**Band gaps across crystals that contain zinc**

For 6 crystals that contain zinc, I give the band gaps below. These are calculated values, obtained with rev-vdW-DF2 as implemented in VASP 6.6.1. Structures had been relaxed with PBE+D3(BJ) prior to these runs. Unlike the other columns, the mean atomic mass follows from the formula alone.

| crystal | structure | band gap (eV) | mean atomic mass (u) |
|---|---|---|---|
| Zn2Sb2Te5 | P-3m1 | 0.0 | 112 |
| ZnPbTeSe | R3m | 0.7 | 120 |
| ZnCdAs2S6 | C2 | 1.5 | 52 |
| ZnSnO2 | P4mm | 1.5 | 54 |
| ZnCdAsPS6 | P1 | 1.6 | 48 |
| ZnCdP2S6 | C2 | 1.9 | 43 |

I find the largest band gap for ZnCdP2S6 (1.9 eV) and the smallest for Zn2Sb2Te5 (0.0 eV). Where the mean atomic mass is higher, the band gap is usually smaller. I note an exception in ZnPbTeSe and Zn2Sb2Te5. The mean atomic mass is 120 u for ZnPbTeSe and 112 u for Zn2Sb2Te5, and the band gap is 0.7 eV and 0.0 eV, so the band gap of ZnPbTeSe is larger. The 3 crystals that contain sulfur have a mean band gap of 1.7 eV. The others average 0.7 eV.

I cannot tell from these calculations whether all the crystals listed can be made. Some of them exist only on paper.